# Point defects in crystals that contain arsenic and their calculated defect formation energy, maximum shift of a host atom and outward shift of the neighbours

The following table covers 10 point defects in crystals that contain arsenic. Their defect formation energy, maximum shift of a host atom and outward shift of the neighbours are not measured values but results of MACE-MPA-0 calculations that I carried out with MACE 0.3.16.

<table>
<tr><th>crystal</th><th>crystal structure</th><th>defect</th><th>defect formation energy (eV)</th><th>max. shift of a host atom (Å)</th><th>mean outward shift of neighbours (Å)</th></tr>
<tr><td>V3As2Se3</td><td>P-62m</td><td>V-on-As antisite, cell of 24 atoms</td><td>-0.9</td><td>0.5</td><td>0.3</td></tr>
<tr><td>SrNi2As2</td><td>I4/mmm</td><td>Ni-on-As antisite, +3% biaxial strain in the (001) plane, cell of 25 atoms</td><td>1.5</td><td>0.3</td><td>0.2</td></tr>
<tr><td>In5SbAs3P</td><td>Cm</td><td>Sb-on-As antisite (site 1 of 3), cell of 30 atoms</td><td>0.4</td><td>0.1</td><td>0.1</td></tr>
<tr><td>Pd3Pb2As</td><td>R-3m</td><td>Pb-on-Pd antisite, cell of 24 atoms</td><td>1.3</td><td>0.2</td><td>0.1</td></tr>
<tr><td>CaAuAs</td><td>P6_3/mmc</td><td>Au vacancy, cell of 23 atoms</td><td>0.5</td><td>0.1</td><td>-0.1</td></tr>
<tr><td>AlIn2As2P</td><td>Imm2</td><td>P vacancy, cell of 29 atoms</td><td>2.5</td><td>0.6</td><td>-0.3</td></tr>
<tr><td>GaIn3As4</td><td>P-43m</td><td>In vacancy, cell of 31 atoms</td><td>1.9</td><td>0.3</td><td>-0.3</td></tr>
<tr><td>AlGaIn2As4</td><td>R3m</td><td>In vacancy (site 1 of 2), cell of 31 atoms</td><td>2.1</td><td>0.4</td><td>-0.3</td></tr>
<tr><td>Ga4AsP3</td><td>P-43m</td><td>As vacancy, cell of 31 atoms</td><td>2.5</td><td>0.4</td><td>-0.4</td></tr>
<tr><td>GaInAs2</td><td>R3m</td><td>As vacancy (next to 1 Ga and 3 In), cell of 31 atoms</td><td>1.6</td><td>0.5</td><td>-0.5</td></tr>
</table>

The outward shift of the neighbours is largest for the V-on-As antisite in V3As2Se3 and smallest for the As vacancy in GaInAs2, with values of 0.3 Å and -0.5 Å. The table shows a general trend of lower defect formation energies in crystals with larger outward shifts of the neighbours. The tendency does not hold for the P vacancy in AlIn2As2P and the As vacancy in GaInAs2. The outward shift of the neighbours is -0.3 Å for the P vacancy in AlIn2As2P and -0.5 Å for the As vacancy in GaInAs2, so it is larger for the P vacancy in AlIn2As2P, whereas the defect formation energy of the P vacancy in AlIn2As2P (2.5 eV) is higher than that of the As vacancy in GaInAs2 (1.6 eV). The Ni-on-As antisite in SrNi2As2 and the Au vacancy in CaAuAs also depart from the tendency. Although the outward shift of the neighbours of the Ni-on-As antisite in SrNi2As2 is larger, at 0.2 Å compared with -0.1 Å for the Au vacancy in CaAuAs, its defect formation energy (1.5 eV) is higher than that of the Au vacancy in CaAuAs (0.5 eV). Averaged over the 4 crystals that contain gallium, the outward shift of the neighbours is -0.4 Å. For the rest of the table, the mean is 0.1 Å. I treat the defects as neutral and give their energies for exchange of atoms with the pure elements.